# Crystals of space group I4_1/a that contain oxygen: lattice parameter a and density

Listed below are 16 crystals of space group I4_1/a that contain oxygen together with their lattice parameter a and density. All values were calculated with SevenNet-0 using SevenNet 0.13.0.

| crystal | a (Å) | density (g/cm³) |
|---|---|---|
| NaIO4 | 5.464 | 3.92 |
| CaMoO4 | 5.303 | 4.08 |
| MgMn2O4 | 6.159 | 4.17 |
| MgNi2O4 | 5.974 | 4.76 |
| ZrSiO4 | 4.785 | 5.00 |
| ZrTiO4 | 5.002 | 5.09 |
| TiNbO4 | 4.936 | 5.41 |
| Mn2CdO4 | 6.407 | 5.44 |
| ZrGeO4 | 4.928 | 5.81 |
| CeGeO4 | 5.125 | 6.16 |
| ZrSnO4 | 5.157 | 6.36 |
| BiAsO4 | 5.159 | 7.35 |
| HfTiO4 | 4.964 | 7.48 |
| WPbO4 | 5.564 | 7.99 |
| HfNbO4 | 5.084 | 8.25 |
| TaBiO4 | 5.359 | 9.16 |

For Mn2CdO4, a lattice parameter a of 6.407 Å is calculated, which is the largest in the table. The smallest lattice parameter a is that of ZrSiO4, 4.785 Å. Between density and lattice parameter a, no clear connection can be made out for these crystals. A steady rise in lattice parameter a is seen down the group: ZrSiO4 4.785 Å, ZrGeO4 4.928 Å, ZrSnO4 5.157 Å.